Calculated values only: outward shift of the neighbours, defect formation energy and maximum shift of a host atom of 12 sulfur vacancies, obtained with MACE 0.3.16 at the MACE-MPA-0+D3(BJ) level.

| crystal | crystal structure | defect | mean outward shift of neighbours (Å) | defect formation energy (eV) | max. shift of a host atom (Å) |
|---|---|---|---|---|---|
| W3MoS8 | Imm2 | S vacancy (site 2 of 4), cell of 23 atoms | 0.042 | 3.483 | 0.1 |
| Al3Ga5Se4S4 | P3m1 | S vacancy (site 2 of 4), cell of 47 atoms | -0.119 | 3.011 | 0.1 |
| Hf3Se2S4 | P-3m1 | S vacancy (site 2 of 2), cell of 35 atoms | 0.113 | 3.816 | 0.1 |
| HfSnS4 | P3m1 | S vacancy (site 3 of 4), cell of 23 atoms | 0.119 | 3.830 | 0.1 |
| ZrHfSeS3 | P3m1 | S vacancy (site 1 of 3), cell of 23 atoms | 0.152 | 3.853 | 0.2 |
| Hf3TiS8 | P2/m | S vacancy (site 1 of 4), cell of 23 atoms | 0.134 | 3.331 | 0.2 |
| WMoSe2S2 | P-6m2 | S vacancy, cell of 23 atoms | 0.128 | 3.579 | 0.2 |
| Ga4TeSeS2 | P3m1 | S vacancy (site 1 of 2), cell of 31 atoms | -0.249 | 3.083 | 0.2 |
| GaInSeS | R3m | S vacancy, cell of 27 atoms | 0.241 | 3.000 | 0.3 |
| Ga8Se5S3 | P3m1 | S vacancy (site 1 of 3), cell of 47 atoms | -0.269 | 3.079 | 0.3 |
| In8Se5S3 | Pm | S vacancy (site 3 of 3), cell of 31 atoms | -0.264 | 2.622 | 0.4 |
| CdHg4S5 | I-4m2 | S vacancy (site 3 of 3), cell of 29 atoms | -0.330 | 1.925 | 0.9 |

Between the S vacancy in CdHg4S5 (1.925 eV) and the S vacancy in ZrHfSeS3 (3.853 eV) lies the whole spread of defect formation energy in this table. A larger maximum shift of a host atom tends to come with a lower defect formation energy in this set. Not every pair fits. The S vacancy in ZrHfSeS3 has 0.2 Å for the maximum shift of a host atom and the S vacancy in W3MoS8 has 0.1 Å, but the defect formation energy of the S vacancy in ZrHfSeS3 (3.853 eV) is higher than that of the S vacancy in W3MoS8 (3.483 eV). The S vacancy in WMoSe2S2 is a further exception: its maximum shift of a host atom of 0.2 Å is larger than the 0.1 Å of the S vacancy in Al3Ga5Se4S4, yet its defect formation energy, 3.579 eV, is higher than that of the S vacancy in Al3Ga5Se4S4 (3.011 eV). Mean defect formation energy: 3.708 eV for the 4 crystals that contain hafnium, 2.973 eV for all others. Neutral defects only. Atoms are exchanged with the pure elements in computing the energies.